Below, the maximum zone-centre phonon frequency without LO shift, density and shear modulus are listed for 10 crystals of space group Cmmm. These values were obtained from calculations with MACE-MPA-0+D3(BJ) in MACE. Unlike the other columns, the mean atomic mass follows from the formula and not from the calculations.

```
crystal     max. phonon at Γ, no LO shift (cm⁻¹)  density (g/cm³)  mean atomic mass (u)  shear modulus (GPa)
Ba2I2O                                       325             5.24                 108.9                   10
TaSbO4                                       685             7.33                  61.1                   50
Ba3ZrSn2O9                                   708             6.69                  59.0                   86
SrCaZr2O6                                    749             4.89                  40.6                   89
Lu3NbO7                                      777             8.58                  66.3                   92
SiGeSn2O8                                    801             6.16                  38.8                  120
SiGe2SnO8                                    839             5.94                  35.0                  134
TiSiO4                                       853             4.26                  23.3                  158
HfSiGe2O8                                    874             6.80                  40.0                  140
KLiTa2O6                                     906             6.73                  50.4                  102
```

A tendency can be seen for the maximum zone-centre phonon frequency without LO shift to be higher where the shear modulus is higher. An exception is seen with SiGe2SnO8 and KLiTa2O6: SiGe2SnO8 has the higher shear modulus (134 GPa against 102 GPa), yet its maximum zone-centre phonon frequency without LO shift (839 cm⁻¹) is lower than that of KLiTa2O6 (906 cm⁻¹).